**Computed band gap, electron affinity and ionisation energy in films with (110) faces**

Calculations with vdW-DF-C09 in SIESTA 5.4.2 give the band gap, electron affinity and ionisation energy of the 8 films with (110) faces listed here. All structures used here had previously been relaxed with PBEsol.

```
crystal        crystal structure                    film  band gap (eV)  electron affinity (eV)  ionisation energy (eV)
Ga2PN(110)                     –   8 Å, N at the surface            0.1                   4.889                   5.039
ScAuSn(110)         half-Heusler                   4.5 Å            0.4                   3.585                   3.993
Sc3In2N5(110)             I4/mmm                   4.5 Å            0.6                   3.415                   4.026
GaP(110)             zinc blende                  13.5 Å            0.9                   4.322                   5.183
Ga2AsP(110)                    –  8 Å, As at the surface            1.0                   4.026                   5.004
RbInS2(110)                I-42d                   7.8 Å            2.1                   2.494                   4.631
Rb3I2Br(110)              P4/mmm                   9.1 Å            3.5                   1.241                   4.708
ZrHfO4(110)               I4_1/a                   7.1 Å            3.5                   2.369                   5.856
```

The electron affinity ranges from 1.241 eV for Rb3I2Br(110) to 4.889 eV for Ga2PN(110). On the whole, the crystals whose band gap is larger are those whose electron affinity is smaller. The trend does not hold everywhere. Compared with ScAuSn(110), GaP(110) has a larger band gap (0.9 eV against 0.4 eV), but its electron affinity is larger (4.322 eV against 3.585 eV). The same holds for Ga2AsP(110) and Sc3In2N5(110): although Ga2AsP(110) has a larger band gap, 1.0 eV compared with 0.6 eV, its electron affinity (4.026 eV) is larger than that of Sc3In2N5(110) (3.415 eV). The 3 crystals that contain gallium have a mean electron affinity of 4.412 eV, compared with 2.621 eV for the others.